Each row of the table is one of 8 crystals that contain beryllium, and the columns give the static permittivity and birefringence. These values were obtained by calculation with r2SCAN in the unnamed code.

\begin{tabular}{lrrr}
\hline
crystal & structure & static relative permittivity & birefringence, extraordinary less ordinary index \\
\hline
ZnBeTe2 & R3m & 9 & 0.025 \\
Zn3BeSe4 & P-43m & 9 & 0.000 \\
MgBe4CdTe6 & P3 & 9 & 0.034 \\
Be2GaCuS4 & I-42m & 8 & 0.021 \\
BeTe & zinc blende & 8 & 0.000 \\
Mg3BeTe4 & P-43m & 8 & 0.000 \\
Li2BeSnS4 & I-4 & 7 & 0.079 \\
BeO & zinc blende & 7 & 0.000 \\
\hline
\end{tabular}

If you look for a link between birefringence and static permittivity here, you will not find a clear one.